**Calculated longitudinal speed of sound, volume per atom, transverse speed of sound and Poisson's ratio for crystals that contain phosphorus**

The table below lists longitudinal speed of sound, volume per atom, transverse speed of sound and Poisson's ratio for 17 crystals that contain phosphorus, all calculated with SevenNet-0 in SevenNet.

| crystal | structure | longitudinal speed of sound (km/s) | volume per atom (Å³) | transverse speed of sound (km/s) | Poisson's ratio |
|---|---|---|---|---|---|
| CaLi2MgP2O8 | P-3 | 6.823 | 10.74 | 3.6 | 0.304 |
| Al2In4Sb5P | P3m1 | 3.464 | 32.44 | 1.6 | 0.366 |
| Y2Si3P4O3 | P-42_1m | 6.010 | 18.42 | 2.9 | 0.344 |
| In6SbAsP4 | C222 | 3.890 | 28.47 | 2.0 | 0.316 |
| Ga3InSb2P2 | Cm | 3.838 | 26.41 | 1.9 | 0.331 |
| LiNi6P4 | P-6m2 | 5.992 | 11.83 | 2.4 | 0.404 |
| Y3InPN3 | P4/mmm | 5.988 | 16.82 | 3.4 | 0.258 |
| Ga5Sb2AsP2 | Cm | 4.100 | 24.48 | 2.1 | 0.321 |
| GaIn3Sb2P2 | R3m | 3.546 | 29.62 | 1.8 | 0.332 |
| TaNbAsP | Pm | 5.221 | 17.01 | 2.6 | 0.340 |
| Hf2Co12P7 | P-6 | 5.836 | 11.59 | 2.6 | 0.378 |
| Ga5InP6 | R3 | 5.224 | 21.68 | 2.7 | 0.316 |
| In6Sb2AsP3 | Cm | 3.460 | 30.17 | 1.7 | 0.343 |
| Hf2TiP2O | I4/mmm | 5.224 | 16.05 | 2.7 | 0.317 |
| EuScMn4P4 | P2/m | 5.299 | 16.01 | 3.0 | 0.268 |
| In6SbAs2P3 | P31m | 3.720 | 28.94 | 1.9 | 0.322 |
| In2AsP | P3m1 | 4.051 | 27.84 | 2.2 | 0.303 |

There is a general tendency for a larger volume per atom to come with a lower longitudinal speed of sound. Y2Si3P4O3 and EuScMn4P4 don't fit this. The volume per atom of Y2Si3P4O3 is larger (18.42 Å³ vs. 16.01 Å³), but its longitudinal speed of sound of 6.010 km/s is higher than the 5.299 km/s of EuScMn4P4. The 7 crystals that contain antimony have a mean volume per atom of 28.65 Å³. For the others the mean is 16.80 Å³.